**Calculated volume per atom and density of crystals of space group Amm2**

For 14 crystals of space group Amm2, the volume per atom and density were calculated with PBE, using VASP, and the results are collected in the following table. The column of mean atomic mass is obtained from the formula of each crystal rather than from the calculations.

| crystal | mean atomic mass (u) | volume per atom (Å³) | density (g/cm³) |
|---|---|---|---|
| LiF | 13 | 9.82 | 2.2 |
| TiMoSi4 | 43 | 14.25 | 5.0 |
| Mg6CuC | 28 | 18.06 | 2.5 |
| NaH4 | 5 | 9.23 | 1.0 |
| GaSeF | 56 | 26.09 | 3.6 |
| HfNbF3 | 66 | 14.71 | 7.4 |
| KMg6Si | 27 | 25.89 | 1.7 |
| Sn2As3 | 92 | 32.78 | 4.7 |
| SiGeS3 | 39 | 28.75 | 2.3 |
| GaSb2 | 104 | 26.18 | 6.6 |
| PbS | 120 | 27.17 | 7.3 |
| LaTiH3 | 38 | 13.25 | 4.8 |
| CdHg3Se4 | 129 | 30.66 | 7.0 |
| AlB3P4 | 23 | 13.99 | 2.7 |

The volume per atom ranges from 9.23 Å³ for NaH4 to 32.78 Å³ for Sn2As3. The table shows a broad tendency for the mean atomic mass to follow the volume per atom: where the volume per atom is larger, the mean atomic mass is usually higher too. One departure concerns KMg6Si and TiMoSi4. With a volume per atom of 25.89 Å³, KMg6Si exceeds TiMoSi4 (14.25 Å³), while its mean atomic mass, at 27 u, is lower than that of TiMoSi4, at 43 u. For KMg6Si and GaSb2 the volume per atom is practically the same (25.89 Å³ and 26.18 Å³), whereas the mean atomic mass is not (27 u and 104 u). PBE usually gives volumes slightly larger than measured, and hence densities slightly too low.